**Defect formation energy, maximum shift of a host atom and outward shift of the neighbours across a set of point defects in crystals that contain silver**

Each row of the table is one of 12 point defects in crystals that contain silver, and the columns give the defect formation energy, maximum shift of a host atom and outward shift of the neighbours. These numbers were not measured but calculated, with MACE-MPA-0 in MACE.

\begin{tabular}{lrrrrr}
\hline
crystal & crystal structure & defect & defect formation energy (eV) & max. shift of a host atom (Å) & mean outward shift of neighbours (Å) \\
\hline
Zr3Ag4Ge2 & P-62m & Ag vacancy (9-fold site), cell of 26 atoms & 0.15 & 0.469 & -0.2 \\
Cu3AgBr4 & P-42m & Ag vacancy, −2\% biaxial strain in the (001) plane, cell of 31 atoms & -0.61 & 0.160 & -0.2 \\
AgGaS2 & I-42d & Ag vacancy, cell of 31 atoms & 0.67 & 0.130 & -0.1 \\
Ag5PS4Cl2 & Amm2 & Ag vacancy (3-fold site), cell of 35 atoms & 0.12 & 0.873 & -0.1 \\
InAg3 & Cu3Au type & Ag vacancy, cell of 31 atoms & 0.52 & 0.087 & 0.0 \\
Mg2In3Ag3 & P-6m2 & Mg vacancy (site 1 of 2), cell of 23 atoms & 0.34 & 0.342 & 0.0 \\
Ta2Cu3Ag & P3m1 & Ta-on-Ag antisite, cell of 24 atoms & 0.91 & 0.147 & 0.0 \\
Al2CuAg & P2/m & Cu vacancy, cell of 31 atoms & 0.61 & 0.112 & 0.0 \\
KAgMo2C2 & P-6m2 & Ag vacancy, cell of 23 atoms & 0.78 & 0.032 & 0.0 \\
Ag3Sn & Pmmn & Sn-on-Ag antisite (site 1 of 2), cell of 32 atoms & 0.54 & 0.102 & 0.1 \\
Al3NiAg2 & P4/mmm & Al-on-Ni antisite, cell of 24 atoms & 2.18 & 0.113 & 0.1 \\
LiAgCl2 & P3m1 & Li vacancy, cell of 35 atoms & 3.10 & 0.253 & 0.2 \\
\hline
\end{tabular}

The crystal with the highest defect formation energy is the Li vacancy in LiAgCl2 (3.10 eV), and the one with the lowest defect formation energy is the Ag vacancy in Cu3AgBr4 (-0.61 eV). Comparing any two crystals in the table, the one with the larger outward shift of the neighbours will usually have the higher defect formation energy too. This is a general pattern rather than a rule without exceptions. One exception is given by the Mg vacancy in Mg2In3Ag3 and the Ag vacancy in AgGaS2, with values of outward shift of the neighbours of 0.0 Å and -0.1 Å and values of defect formation energy of 0.34 eV and 0.67 eV. Here the crystal with the larger outward shift of the neighbours, the Mg vacancy in Mg2In3Ag3, has the lower defect formation energy. The defect energies below assume that atoms are exchanged with the pure elements. The defects themselves are neutral.